# Calculated mean nearest-neighbour distance, band gap and minimum optical phonon frequency of crystals that contain scandium

The following table gives calculated values for the mean nearest-neighbour distance, band gap and minimum optical phonon frequency of 9 crystals that contain scandium. The calculations were carried out in VASP 6.6.1 with r2SCAN.

| crystal | structure | mean nearest-neighbour distance (Å) | band gap (eV) | min. optical phonon at Γ (cm⁻¹) |
|---|---|---|---|---|
| ScBN2 | R3m | 1.70 | 2.872 | 110.9 |
| ScAlO3 | R3c | 1.91 | 5.228 | 244.2 |
| ScH2F | P4/mmm | 1.96 | 2.675 | -125.1 |
| Sc2GaInO6 | P-3m1 | 2.07 | 2.698 | 83.4 |
| Sc3AlN4 | Cmmm | 2.18 | 0.665 | 182.3 |
| ScTiN2 | P4/mmm | 2.18 | 0.000 | 278.9 |
| ScNi2Ge2 | I4/mmm | 2.45 | 0.000 | 102.8 |
| ScIr3 | Cu3Au type | 2.78 | 0.000 | 122.4 |
| ScAu2 | I4/mmm | 2.87 | 0.000 | 91.8 |

Broadly speaking, the band gap decreases as the mean nearest-neighbour distance increases in this set, so that a larger mean nearest-neighbour distance generally means a smaller band gap. The trend does not hold for ScAlO3 and ScBN2. Although the mean nearest-neighbour distance of ScAlO3 is larger (1.91 Å compared with 1.70 Å), its band gap of 5.228 eV is larger than the 2.872 eV of ScBN2. The mean nearest-neighbour distance ranges from 1.70 Å for ScBN2 to 2.87 Å for ScAu2.

It is customary to report imaginary phonon frequencies as negative values, and the table follows that practice. A negative frequency therefore shows that the structure is not stable in this form.